Calculated elastic constant C33 and elastic constant C11 for crystals that contain titanium

The elastic constant C33 and elastic constant C11 shown for these 18 crystals that contain titanium come from MACE-MPA-0 calculations run in MACE. No calculation is needed for the mean atomic mass, which the formula fixes.

| crystal | mean atomic mass (u) | C33 (GPa) | C11 (GPa) |
|---|---|---|---|
| K2TiSb2S6 (P-3) | 51.09 | 44 | 66.6 |
| TiSnS (P3m1) | 66.21 | 53 | 98.0 |
| CaZrTiPbO6 (P4mm) | 48.24 | 65 | 214.4 |
| Ba2TiNbS6 (P-3m1) | 60.78 | 119 | 85.7 |
| TiPdSi (P4/nmm) | 60.79 | 162 | 175.2 |
| TiAlN2 (P3m1) | 25.72 | 196 | 309.2 |
| TiZnN2 (I-42d) | 35.32 | 220 | 177.2 |
| Mg2TiSiO6 (R3) | 22.06 | 276 | 348.4 |
| BaSrTiNbO6 (P4/nmm) | 46.17 | 290 | 282.4 |
| TiNbVCo9 (P4mm) | 60.18 | 291 | 302.5 |
| Ti8Al2C3N3 (P-3m1) | 32.18 | 309 | 403.0 |
| NaTi2BiO6 (P4/mmm) | 42.37 | 314 | 286.9 |
| CaEuTi2O6 (P4/mmm) | 38.38 | 325 | 329.1 |
| ZrTi3VN5 (I4mm) | 35.58 | 415 | 436.8 |
| TiWSi4 (P4/nmm) | 57.34 | 422 | 295.4 |
| TiO2 (rutile) | 26.62 | 437 | 248.0 |
| Ti2N (rutile) | 36.58 | 437 | 303.8 |
| ZrTi3CrN5 (I4mm) | 35.69 | 446 | 423.1 |

Where the elastic constant C33 is higher, the elastic constant C11 is usually higher as well. One exception is TiO2. It has a higher elastic constant C33 than Mg2TiSiO6, 437 GPa against 276 GPa, but a lower elastic constant C11, 248.0 GPa against 348.4 GPa. For the 3 crystals that contain sulfur, the mean elastic constant C33 comes to 72 GPa. For the others it comes to 307 GPa. Of the crystals listed, ZrTi3CrN5 has the highest elastic constant C33, at 446 GPa, and K2TiSb2S6 the lowest, at 44 GPa.